### Change in volume per atom and distance to the site's neighbours of point defects in crystals that contain gallium, calculated

Calculated values of change in volume per atom and distance to the site's neighbours follow for 9 point defects in crystals that contain gallium. Method: SevenNet-l3i5. Program: SevenNet.

```
crystal     crystal structure                      defect  change in volume (%)  mean distance to neighbours (Å)
GaAlN2                   P3m1  Mn-doped, cell of 32 atoms                 1.189                           2.0284
InGaZnO4                  R3m  Sb-doped, cell of 28 atoms                 1.514                           2.2976
Al2Ga3As4P                R3m                       25% S                -0.260                           2.4667
Ga2HgS4                   I-4  In-doped, cell of 35 atoms                 0.245                           2.5279
GaCuHg2Se4                I-4  Sn-doped, cell of 40 atoms                 1.310                           2.6171
GaMo2C               P6_3/mmc  Cd-doped, cell of 32 atoms                 1.068                           2.9735
GaIn4Sb5                  R3m                    6.67% Te                 0.478                           2.9921
GdMgGa                  P-62m                    16.7% Si                -1.218                           2.9970
SrGa2                  P6/mmm  Ca-doped, cell of 24 atoms                -1.376                           3.4329
```

Ca-doped SrGa2 has the largest distance to the site's neighbours in the table, at 3.4329 Å. Mn-doped GaAlN2 has the smallest, at 2.0284 Å. Crystals with a larger distance to the site's neighbours mostly have a smaller change in volume per atom.

Cd-doped GaMo2C and Al2Ga3As4P with 25% S do not fit. With 2.9735 Å against 2.4667 Å, Cd-doped GaMo2C has the larger distance to the site's neighbours. Its change in volume per atom, 1.068 %, is nonetheless larger than that of Al2Ga3As4P with 25% S, -0.260 %. A similar distance to the site's neighbours does not mean a similar change in volume per atom. GaIn4Sb5 with 6.67% Te and GdMgGa with 16.7% Si show 2.9921 Å and 2.9970 Å, but 0.478 % and -1.218 %.